**A table of lattice parameter a, Fermi velocity, density and density of states near the Fermi level for crystals with the Heusler structure**

Each row is one of 10 crystals with the Heusler structure, and the columns give its lattice parameter a, Fermi velocity, density and density of states near the Fermi level as calculated with PW91 using SIESTA.

```
crystal  a (Å)  mean Fermi velocity (×10⁵ m/s)  density (g/cm³)  DOS within 0.2 eV of the Fermi level (states/eV per atom)
MgSc2Al  6.945                           3.100            2.800                                                        0.7
MgAlRh2  6.112                           7.897            7.480                                                        0.3
LiAg2Ge  6.454                           9.916            7.295                                                        0.3
LiPd2Ge  6.108                           7.188            8.525                                                        0.4
Lu2MgAl  7.182                           4.064            7.193                                                        0.6
LiPd2Sn  6.381                           8.677            8.651                                                        0.4
LiMg2Ge  6.772                           7.749            2.741                                                        0.5
LiZrPt2  6.428                           7.313           12.213                                                        0.5
LiZnPd2  6.042                          10.525            8.586                                                        0.2
LiPd2Sb  6.410                           7.748            8.612                                                        0.4
```

Among these crystals, LiZnPd2 has the smallest lattice parameter a (6.042 Å) and Lu2MgAl the largest (7.182 Å). As a rule, the larger the lattice parameter a, the higher the density of states near the Fermi level, though not without exceptions. Not every pair follows this. For LiAg2Ge and LiPd2Ge the lattice parameter a is 6.454 Å and 6.108 Å, and the density of states near the Fermi level is 0.3 states/eV per atom and 0.4 states/eV per atom, so LiAg2Ge has the larger lattice parameter a but the lower density of states near the Fermi level. Take the 4 crystals that contain magnesium. Their mean lattice parameter a is 6.753 Å, against 6.304 Å for the others. For LiAg2Ge the lattice parameter a is 6.454 Å and the density of states near the Fermi level 0.3 states/eV per atom. For LiZrPt2 these are 6.428 Å and 0.5 states/eV per atom: nearly the same lattice parameter a, clearly different density of states near the Fermi level.